## Transverse speed of sound and lattice parameter c of crystals with the wurtzite structure

This entry gives transverse speed of sound and lattice parameter c for 7 crystals with the wurtzite structure. The values come from HSE06 calculations in VASP.

| crystal | transverse speed of sound (km/s) | c (Å) |
|---|---|---|
| AlN | 6.34 | 4.97 |
| GaN | 4.38 | 5.18 |
| MgS | 3.19 | 6.45 |
| ZnS | 2.90 | 6.28 |
| ZnO | 2.88 | 5.24 |
| InP | 2.75 | 6.83 |
| CdS | 1.99 | 6.78 |

A higher transverse speed of sound mostly goes with a smaller lattice parameter c in this table. An example that breaks the trend is MgS, whose transverse speed of sound of 3.19 km/s is higher than the 2.88 km/s of ZnO, but whose lattice parameter c of 6.45 Å is larger than the 5.24 Å of ZnO.

The highest transverse speed of sound is that of AlN, at 6.34 km/s. The lowest transverse speed of sound is that of CdS, at 1.99 km/s. Crystals that contain sulfur number 3. On average their transverse speed of sound is 2.69 km/s. For the remaining crystals it is 4.09 km/s.